Crystals that contain lead: band gaps

I ran r2SCAN calculations in VASP on 10 crystals that contain lead, and the table below collects their band gaps. Structures had been relaxed with PBEsol prior to these runs. The mean atomic mass needs no calculation. It is fixed by the formula.

```
crystal    structure  band gap (eV)  mean atomic mass (u)
PbSnS2        P4/mmm           0.00                  97.5
Hf2GePbO6     P4/mmm           2.25                  73.3
CoPb3S4         Cmmm           0.00                 101.1
Ti2GePbO6     P4/mmm           2.18                  47.2
Pb2SeS          P2/m           0.51                 131.4
CdPbS2O6          Pm           3.16                  48.0
TiPbTeO2        Pmm2           0.00                  82.9
HfSnPb2O6     P4/mmm           2.98                  80.8
Zr2GePbO6     P4/mmm           2.18                  55.8
Sn3PbSe4       Pm-3m           0.00                 109.9
```

- As a rule, the mean atomic mass is lower where the band gap is larger, with some exceptions.
- Pb2SeS and PbSnS2 do not fit the tendency. With 0.51 eV against 0.00 eV, Pb2SeS has the larger band gap, while its mean atomic mass of 131.4 u is higher than the 97.5 u of PbSnS2.
- I find another exception in HfSnPb2O6 and Ti2GePbO6: HfSnPb2O6 has the larger band gap of the two (2.98 eV versus 2.18 eV) and still shows a higher mean atomic mass (80.8 u versus 47.2 u).
- The crystals that contain oxygen, 6 in number, average 2.12 eV in band gap, while the rest average 0.13 eV.